The following table covers 10 crystals that contain tin. Their minimum direct gap and minimum optical phonon frequency are not measured values but results of GFN1-xTB calculations that I carried out with tblite.

```
crystal           minimum direct gap (eV)  min. optical phonon at Γ (cm⁻¹)
Si4SnC7 (P-6)                         0.7                          −133.47
Si5Ge6Sn (Pm)                         0.4                            37.29
Si3Ge4Sn (P-4m2)                      0.4                            40.66
Si7Sn (Pm)                            0.3                            42.48
Si3Ge4Sn (Pmm2)                       0.4                            47.08
Si4SnC5 (I-4m2)                       2.1                           119.63
Si3SnC4 (Amm2)                        1.8                           139.93
Si7SnC8 (F-43m)                       1.9                           151.29
Si5SnC6 (R3)                          3.0                           160.21
GeSnC14 (P-42m)                       3.4                           183.36
```

As a tendency, the minimum direct gap and the minimum optical phonon frequency rise together: the crystals whose minimum direct gap is larger are mostly those whose minimum optical phonon frequency is higher. Compared with Si7Sn, Si4SnC7 has a larger minimum direct gap, 0.7 eV against 0.3 eV. Its minimum optical phonon frequency, however, is lower: −133.47 cm⁻¹ for Si4SnC7 and 42.48 cm⁻¹ for Si7Sn. Of the crystals in the table, GeSnC14 has the highest minimum optical phonon frequency (183.36 cm⁻¹) and Si4SnC7 the lowest (−133.47 cm⁻¹). Negative entries in this table of phonon frequencies denote imaginary frequencies, and they show that the structure is not stable as given.